The values in this table are density of states near the Fermi level and work function for 10 films with (110) faces, calculated in PySCF 2.15.1 at the revPBE level. The atomic positions and cell shapes were taken from a prior PBEsol relaxation.

```
crystal,crystal structure,film,DOS within 0.2 eV of the Fermi level (states/eV per atom),work function (eV)
MoSiGe(110),I4mm,4.6 Å,0.665,4.239
Ta4SeS(110),P4mm,9.4 Å,0.526,4.020
LiPb(110),CsCl type,9.9 Å,0.487,3.621
InTe(110),–,"13 Å, In at the surface",0.476,4.195
ZnAl2HgPd2(110),–,"8 Å, Hg at the surface",0.451,3.946
AlSb(110),–,"8 Å, Sb at the surface",0.400,4.782
ZnAlPd(110),–,"8 Å, Zn at the surface",0.382,3.929
Al2BiSb(110),–,"8 Å, Bi at the surface",0.348,4.362
In2PbTe3(110),–,"13 Å, Pb at the surface",0.333,3.905
Al2SbAs(110),–,"8 Å, As at the surface",0.254,4.721
```

Of all the entries, MoSiGe(110) comes out with the highest density of states near the Fermi level (0.665 states/eV per atom) and Al2SbAs(110) with the lowest (0.254 states/eV per atom). Comparing the density of states near the Fermi level with the work function across the table, no obvious trend shows up. The mean density of states near the Fermi level is 0.334 states/eV per atom for the 3 crystals that contain antimony and 0.474 states/eV per atom for all the others.